## Distance to the site's neighbours and change in volume per atom of point defects in crystals that contain oxygen

Here are the distance to the site's neighbours and change in volume per atom for 17 point defects in crystals that contain oxygen. All values were calculated with PBEsol, using Quantum ESPRESSO 7.5.

| crystal | crystal structure | defect | mean distance to neighbours (Å) | change in volume (%) |
|---|---|---|---|---|
| Na3SbO3 | I-43m | P-doped, cell of 28 atoms | 2.435 | 4.53 |
| CaGe2O5 | P-1 | 10% Se | 2.381 | 8.80 |
| MgZnSi2O6 | R3 | Sb-doped, cell of 40 atoms | 2.318 | 6.80 |
| Au2O3 | Fdd2 | Cl-doped, cell of 30 atoms | 2.300 | 3.23 |
| Li2O | antifluorite | Cd-doped, cell of 48 atoms | 2.289 | 5.85 |
| YClO | P4/nmm | N-doped, cell of 24 atoms | 2.266 | 0.88 |
| SnO2 | I4_1/amd | F-doped, cell of 30 atoms | 2.258 | 2.39 |
| Sc2GaInO6 | R3 | Cd-doped, cell of 40 atoms | 2.231 | 2.32 |
| ZrTiPb2O6 | I4mm | N-doped, cell of 30 atoms | 2.058 | 0.26 |
| ZrCrO3 | Pnma | 8.33% N | 2.035 | -5.76 |
| KLaTi2O6 | Pmm2 | H-doped, cell of 40 atoms | 2.022 | -0.04 |
| AlRhO3 | P6_3/mmc | 16.7% N | 2.013 | 0.55 |
| Ag2O | Cmme | 25% N, +1.6% biaxial strain in the (110) plane | 1.994 | -2.15 |
| MgZn2O3 | P3m1 | Li-doped, cell of 36 atoms | 1.978 | -0.84 |
| SiGeO4 | Pmmm | Ga-doped, cell of 36 atoms | 1.917 | 0.71 |
| CuO | wurtzite | N-doped, cell of 36 atoms | 1.830 | -0.24 |
| MgV2O6 | C2/m | 16.7% N | 1.741 | 4.43 |

There is a general tendency for the change in volume per atom and the distance to the site's neighbours to rise together, though not in every case. Compare MgV2O6 with 16.7% N and N-doped ZrTiPb2O6: the change in volume per atom is larger for MgV2O6 with 16.7% N (4.43 %, against 0.26 %), but the distance to the site's neighbours is smaller (1.741 Å, against 2.058 Å). The change in volume per atom ranges from -5.76 % for ZrCrO3 with 8.33% N to 8.80 % for CaGe2O5 with 10% Se.